### Band gap, maximum zone-centre phonon frequency without LO shift, density and mean nearest-neighbour distance for a set of crystals that contain oxygen

Values of band gap, maximum zone-centre phonon frequency without LO shift, density and mean nearest-neighbour distance for 11 crystals that contain oxygen are given below. They were calculated with the unnamed plane-wave code at the PBEsol level.

| crystal | band gap (eV) | max. phonon at Γ, no LO shift (cm⁻¹) | density (g/cm³) | mean nearest-neighbour distance (Å) |
|---|---|---|---|---|
| VSnO2 (R-3m) | 0.00 | 484 | 6.285 | 2.098 |
| La2TiFeO6 (Fm-3m) | 0.00 | 766 | 6.681 | 2.096 |
| RhIrO4 (Cmmm) | 0.00 | 751 | 9.567 | 1.945 |
| BaNb2Al2Pb3O12 (I4mm) | 1.06 | 886 | 8.054 | 2.090 |
| WO3 (P-42_1m) | 1.17 | 1038 | 6.925 | 1.794 |
| ScCrO3 (R3c) | 1.49 | 657 | 4.682 | 1.975 |
| AlGaIn2O6 (P-6m2) | 1.80 | 715 | 6.243 | 1.963 |
| ZrTi3O8 (P2/m) | 1.99 | 791 | 4.603 | 1.968 |
| ZrGeO3 (Amm2) | 2.40 | 621 | 5.030 | 1.944 |
| YScO3 (Cm) | 3.77 | 655 | 4.544 | 2.093 |
| LuScAl2O6 (P-3m1) | 3.83 | 802 | 5.699 | 1.919 |

A higher density tends to go with a smaller band gap. This is a tendency, not a strict rule. Compare LuScAl2O6 with ZrTi3O8. The density is 5.699 g/cm³ for LuScAl2O6 and 4.603 g/cm³ for ZrTi3O8. The band gap is 3.83 eV for LuScAl2O6 and 1.99 eV for ZrTi3O8, so LuScAl2O6 has the larger band gap despite its higher density. BaNb2Al2Pb3O12 and VSnO2 also break the trend. The density is higher for BaNb2Al2Pb3O12: 8.054 g/cm³ against 6.285 g/cm³. The band gap of BaNb2Al2Pb3O12 is nevertheless larger than that of VSnO2, at 1.06 eV against 0.00 eV.